# Table of distance to the site's neighbours and change in volume per atom for point defects in crystals that contain tantalum

This entry covers 9 point defects in crystals that contain tantalum. Their distance to the site's neighbours and change in volume per atom were calculated with MACE-MPA-0, using MACE.

```
crystal     crystal structure                      defect  mean distance to neighbours (Å)  change in volume (%)
Li7TaO6                    R3  Se-doped, cell of 56 atoms                             2.40                 4.439
TaNb2N3                    Cm   S-doped, cell of 36 atoms                             2.36                 2.264
TaNbC2                  P-6m2   S-doped, cell of 32 atoms                             2.37                 2.017
ScTaO4                  I-4m2                     12.5% F                             2.26                 1.180
TaNbN2                   Imm2   O-doped, cell of 32 atoms                             2.26                 0.241
Hf3TaNb2N6               P3m1  Zr-doped, cell of 48 atoms                             2.27                 0.134
TaGa2SbO8                Cmmm  Ge-doped, cell of 48 atoms                             1.95                −0.319
TiTaC2                   R-3m   V-doped, cell of 32 atoms                             2.17                −1.216
Ta2O5                    Pmmn                      25% Al                             1.94                −3.403
```

The change in volume per atom and the distance to the site's neighbours tend to rise together. Some crystals do not follow this. ScTaO4 with 12.5% F has a larger change in volume per atom than Zr-doped Hf3TaNb2N6, at 1.180 % against 0.134 %. Yet its distance to the site's neighbours is smaller, at 2.26 Å against 2.27 Å.

The distance to the site's neighbours is largest for Se-doped Li7TaO6, with 2.40 Å. It is smallest for Ta2O5 with 25% Al, with 1.94 Å. Averaged over the 4 crystals that contain niobium, the distance to the site's neighbours is 2.31 Å. Averaged over all others, it is 2.14 Å.